## Crystals that contain lead: calculated elastic constant C11, bulk modulus, Poisson's ratio and formation energy

The table below lists the elastic constant C11, bulk modulus, Poisson's ratio and formation energy of 16 crystals that contain lead, all calculated with PBEsol in Quantum ESPRESSO.

```
crystal           structure  C11 (GPa)  bulk modulus (GPa)  Poisson's ratio  formation energy (eV/atom)
Ca2PbN2              I4/mmm     158.60                  83             0.20                      -0.511
CaGe2PbO6             Fm-3m     310.76                 186             0.24                      -1.861
PbTe              rock salt     126.32                  45             0.25                      -0.374
Li2CuPb               F-43m      67.90                  51             0.26                      -0.218
MgPbSe2                R-3m      93.69                  59             0.28                      -0.864
MgPb3S4                R-3m      97.91                  63             0.28                      -0.753
Al2PbTe4               I422      41.77                  32             0.29                      -0.372
Na2LiPb               F-43m      24.20                  20             0.30                      -0.166
CsPbCl3    cubic perovskite      58.99                  25             0.32                      -1.559
CdPb2S3               P-3m1     100.18                  68             0.33                      -0.547
BaNb2PbO6             Fm-3m     350.20                 192             0.34                      -2.523
NbRhPb         half-Heusler     236.29                 160             0.35                      -0.145
PbF2               fluorite     112.86                  77             0.36                      -2.383
TlPbBr3    cubic perovskite      55.88                  23             0.37                      -0.855
GePb2              fluorite      60.35                  47             0.43                       0.141
Cd3PbTe4              P-43m      44.11                  37             0.44                      -0.265
```

In this set, the bulk modulus was highest for BaNb2PbO6, with 192 GPa, and lowest for Na2LiPb, with 20 GPa. Across the table, the elastic constant C11 was generally higher for crystals whose bulk modulus was higher. Against this tendency, MgPbSe2 had a higher bulk modulus than PbTe (59 GPa against 45 GPa) but an elastic constant C11 that was lower (93.69 GPa against 126.32 GPa).